This entry records calculated maximum gap near the Fermi level and maximum shift of a host atom for 10 point defects in crystals that contain silicon. All values were obtained with PBE as implemented in VASP.

```
crystal	crystal structure	defect	max. gap near the Fermi level (eV)	max. shift of a host atom (Å)
SiS2	I-42d	S vacancy, cell of 29 atoms	2.823	0.581
SiGeSn2O8	Pmmm	O vacancy (next to 1 Si), cell of 23 atoms	1.514	0.337
ZnSiO3	Imm2	O vacancy (site 2 of 4), cell of 29 atoms	1.787	0.318
Si3Ge2SnN8	Pm	Sn-on-Si antisite (site 3 of 3), cell of 28 atoms	2.157	0.272
HfSiO4	F-43m	Si-on-Hf antisite, cell of 24 atoms	4.376	0.258
ZrSiO4	I4_1/a	Zr vacancy, cell of 23 atoms	3.583	0.251
Hf2SiGeO8	I-4	O vacancy (next to 1 Si), cell of 23 atoms	2.341	0.210
MgSiO3	C2/m	Mg vacancy, cell of 29 atoms	4.048	0.189
SiC	R3m	H interstitial, cell of 41 atoms	1.396	0.138
Si3N4	P31c	N vacancy (site 4 of 4), cell of 27 atoms	2.720	0.077
```

Of the crystals in the table, the S vacancy in SiS2 has the largest maximum shift of a host atom (0.581 Å) and the N vacancy in Si3N4 the smallest (0.077 Å). The table does not suggest any clear connection between the maximum shift of a host atom and the maximum gap near the Fermi level.